We calculated the maximum zone-centre phonon frequency without LO shift and formation energy of 10 crystals of two elements with PET-OMAD-S. The calculations were run in UPET, and the results are collected in the table below.

| crystal | structure | max. phonon at Γ, no LO shift (cm⁻¹) | formation energy (eV/atom) |
|---|---|---|---|
| Re3Sn | Pm-3n | 218.38 | 0.62 |
| GeSn | R-3m | 244.47 | 0.10 |
| MgN2 | I4/mmm | 1488.10 | 0.05 |
| Si7Ge5 | P3m1 | 479.01 | 0.01 |
| BaC8 | Fddd | 1403.20 | -0.13 |
| V2Al | I4/mmm | 342.71 | -0.14 |
| PdS2 | Pa-3 | 425.89 | -0.31 |
| MoB2 | P6/mmm | 850.53 | -0.34 |
| Ta2As3 | Pnma | 265.84 | -0.38 |
| K2S3 | Pnma | 429.71 | -0.83 |

In this table the maximum zone-centre phonon frequency without LO shift and the formation energy show no clear relation to each other. The highest formation energy in the table belongs to Re3Sn (0.62 eV/atom). The lowest formation energy belongs to K2S3 (-0.83 eV/atom).